# Ionisation energy and mean nearest-neighbour distance in single layers

The ionisation energy and mean nearest-neighbour distance shown here were calculated for 11 single layers with VASP at the PBE level.

| crystal | ionisation energy (eV) | mean nearest-neighbour distance (Å) |
|---|---|---|
| GaTeCl | 6.647 | 2.352 |
| InGeBiSe4 | 5.686 | 2.742 |
| GeAsSe | 5.655 | 2.425 |
| CrSBr | 5.888 | 2.432 |
| SbAsN2 | 4.876 | 1.953 |
| GaIn3Se4 | 5.838 | 2.609 |
| Sn3Te4Se2 | 5.368 | 2.849 |
| Ga2TeS | 5.575 | 2.451 |
| Y2Te2S | 5.685 | 2.962 |
| Bi5SbS9 | 6.190 | 2.748 |
| GaIn2S3 | 6.295 | 2.418 |

The highest ionisation energy belongs to GaTeCl with 6.647 eV, the lowest ionisation energy to SbAsN2 with 4.876 eV. Knowing the mean nearest-neighbour distance of a crystal in this table says little about its ionisation energy. The 4 crystals that contain gallium have a mean ionisation energy of 6.089 eV, the others one of 5.621 eV.